This table holds calculated density of states near the Fermi level, elastic constant C13, elastic constant C12 and elastic constant C11 for 6 crystals of space group P6/mmm. The calculations used PW91 and were run in SIESTA.

```
crystal	DOS within 0.2 eV of the Fermi level (states/eV per atom)	C13 (GPa)	C12 (GPa)	C11 (GPa)
Zr	1.0	49.9	76	168.34
Nb	1.0	91.9	137	252.59
LaGa2	0.5	34.2	41	151.57
Ti	1.0	56.3	90	206.77
YGa2	0.4	37.8	55	169.67
Ta	1.0	89.1	178	299.16
```

Nb and LaGa2 mark the two ends of the elastic constant C13 range. The value is 91.9 GPa for Nb and 34.2 GPa for LaGa2. The elastic constant C13 and the elastic constant C12 tend to increase together in this table. Compare Nb with Ta. The elastic constant C13 is 91.9 GPa for Nb and 89.1 GPa for Ta. The elastic constant C12 is 137 GPa for Nb and 178 GPa for Ta, so Nb has the lower elastic constant C12 despite its higher elastic constant C13.